# The volume per atom and band gap of crystals that contain beryllium

For 12 crystals that contain beryllium, the table gives the volume per atom and band gap. The values come from calculations with LAK, carried out in VASP 6.6.1. No calculation enters the mean atomic mass. It is derived from the formula of each crystal.

```
crystal      structure  mean atomic mass (u)  volume per atom (Å³)  band gap (eV)
CaBe2N2         I4/mcm                  17.2                 10.62           3.16
BeS        zinc blende                  20.5                 14.64           4.11
SrBe2N2         I4/mcm                  26.7                 12.07           2.49
BeNi         CsCl type                  33.9                  8.92           0.00
Be4Se3S          P-43m                  38.1                 16.82           3.52
Be3CdSeS3         Amm2                  39.3                 18.34           2.43
LiBeSb          P6_3mc                  45.9                 17.45           1.25
KBeSb         P6_3/mmc                  56.6                 28.43           1.23
Be3CdSe4         P-43m                  56.9                 20.57           3.52
Be2PbP2          P-3m1                  57.4                 17.64           0.00
BeCdSe2          P-4m2                  69.8                 23.44           2.24
BeCd3Se4         P-43m                  82.8                 26.72           1.78
```

The volume per atom is largest for KBeSb (28.43 Å³). It is smallest for BeNi (8.92 Å³). Crystals with a higher mean atomic mass tend to have a larger volume per atom as well. The tendency does not hold for BeNi and BeS. Although the mean atomic mass is higher for BeNi, at 33.9 u compared with 20.5 u, its volume per atom of 8.92 Å³ is smaller than the 14.64 Å³ of BeS. Of the crystals in the table, 4 contain cadmium. Their volume per atom averages 22.27 Å³, against 15.82 Å³ for the others. Similar mean atomic masses need not mean similar volumes per atom. For KBeSb and Be2PbP2 the mean atomic mass is 56.6 u and 57.4 u, while the volume per atom is 28.43 Å³ and 17.64 Å³.